## The ionisation energy, electron affinity and band gap of films that contain yttrium

Below, the ionisation energy, electron affinity and band gap of 6 films that contain yttrium are shown. These values were obtained from PBE calculations in SIESTA 5.4.2. A separate method, r2SCAN, was used earlier to relax the structures.

```json
[
  {"crystal": "Ba2YNbO6(110)", "crystal structure": "Fm-3m", "film": "12.0 Å", "ionisation energy (eV)": 4.95, "electron affinity (eV)": 2.1, "band gap (eV)": 2.830},
  {"crystal": "KYS2(11-20)", "crystal structure": "R-3m", "film": "10.1 Å", "ionisation energy (eV)": 4.07, "electron affinity (eV)": 2.1, "band gap (eV)": 1.955},
  {"crystal": "LaY3O6(11-20)", "crystal structure": "P3m1", "film": "7.4 Å", "ionisation energy (eV)": 4.03, "electron affinity (eV)": 0.8, "band gap (eV)": 3.211},
  {"crystal": "YSc2In2N5(010)", "crystal structure": "Imm2", "film": "6.9 Å", "ionisation energy (eV)": 3.70, "electron affinity (eV)": 2.8, "band gap (eV)": 0.869},
  {"crystal": "YSc4N5(100)", "crystal structure": "C2/m", "film": "18.8 Å", "ionisation energy (eV)": 3.45, "electron affinity (eV)": 3.2, "band gap (eV)": 0.289},
  {"crystal": "YN(110)", "crystal structure": "rock salt", "film": "6.9 Å", "ionisation energy (eV)": 2.47, "electron affinity (eV)": 1.5, "band gap (eV)": 1.002}
]
```

- At the top of the range in electron affinity stands YSc4N5(100), with 3.2 eV. At the bottom stands LaY3O6(11-20), with 0.8 eV.
- On the whole, the band gap is smaller in crystals whose electron affinity is larger. The trend is not without exceptions.
- One exception is Ba2YNbO6(110) compared with YN(110): Ba2YNbO6(110) has the larger electron affinity of the two (2.1 eV against 1.5 eV), yet its band gap is larger (2.830 eV against 1.002 eV).
- The crystals that contain nitrogen number 3. A mean electron affinity of 2.5 eV is found for them, against 1.7 eV for the rest.